The table holds 10 crystals of two elements. It lists their minimum direct gaps. GPAW was used to compute these with GLLB-SC. The crystal structures were relaxed beforehand with r2SCAN. Mean atomic mass is taken from the formula. It is not part of the computed results.

| crystal | structure | minimum direct gap (eV) | mean atomic mass (u) |
|---|---|---|---|
| Si3Ge | Cmcm | 0.9 | 39 |
| TaN | I4_1md | 1.3 | 97 |
| Mg2C | antifluorite | 2.5 | 20 |
| AlSb | zinc blende | 2.6 | 74 |
| GaP | zinc blende | 3.0 | 50 |
| GaN | zinc blende | 3.0 | 42 |
| WO3 | ReO3 type | 3.1 | 58 |
| TiO2 | Fd-3m | 5.7 | 27 |
| SbF3 | Fm-3m | 6.5 | 45 |
| HfO2 | Pca2_1 | 7.8 | 70 |

No clear link between the mean atomic mass and the minimum direct gap appears in this table. The minimum direct gap ranges from 0.9 eV to 7.8 eV. The low end is Si3Ge. The high end is HfO2.